For each of 8 crystals of space group C2 the table gives density, volume per atom and band gap from LDA calculations run in VASP 6.6.1.

```
crystal       density (g/cm³)  volume per atom (Å³)  band gap (eV)
ScSbTe3                 6.424                28.407            0.3
ZnBeGe2As2P2            4.652                19.251            0.7
Au4S3O3                 9.530                16.240            0.2
Al3Ag5                  8.232                15.640            0.0
Al8Cu3Rh                4.910                14.357            0.0
LaYSi2O7                4.486                13.325            4.7
CdGe2SnO7               5.771                12.775            1.8
YScSi2O7                3.853                11.833            4.8
```

On the whole, the band gap is smaller for crystals whose density is higher. The tendency fails for ScSbTe3 compared with Al8Cu3Rh. Its density is higher (6.424 g/cm³ against 4.910 g/cm³), but its band gap is larger (0.3 eV against 0.0 eV). Some of these crystals exist only on paper, and calculations of this kind do not show which of them can be made.